We run PBEsol calculations in CP2K on 6 point defects in crystals that contain copper and collect their substitution energy and density of states near the Fermi level in the table below.

| crystal | crystal structure | defect | substitution energy (eV) | DOS within 0.4 eV of the Fermi level (states/eV per atom) |
|---|---|---|---|---|
| Hf2Al3Cu | R-3m | In-doped, cell of 24 atoms | 0.9 | 0.7 |
| Hf2Cu | I4/mmm | Pt-doped, −0.8% biaxial strain in the (001) plane, cell of 27 atoms | −2.0 | 0.5 |
| Al7Cu | P2/m | Ga-doped, cell of 32 atoms | 0.1 | 0.4 |
| Ba2CuHgO4 | P4/mmm | Cs-doped, cell of 32 atoms | 3.4 | 0.2 |
| Al4CuRu | R-3m | Cd-doped, cell of 24 atoms | 0.9 | 0.4 |
| Al6CoCu2Ag | P3m1 | Cd-doped, cell of 30 atoms | 1.8 | 0.2 |

The table shows a clear tendency. Crystals whose density of states near the Fermi level is higher mostly have a substitution energy that is lower. Compare In-doped Hf2Al3Cu with Ga-doped Al7Cu. With 0.7 states/eV per atom against 0.4 states/eV per atom, In-doped Hf2Al3Cu has the higher density of states near the Fermi level, yet its substitution energy of 0.9 eV comes out higher than the 0.1 eV we find for Ga-doped Al7Cu. Each defect is neutral, and we count its energy with atoms going to or coming from the pure elements.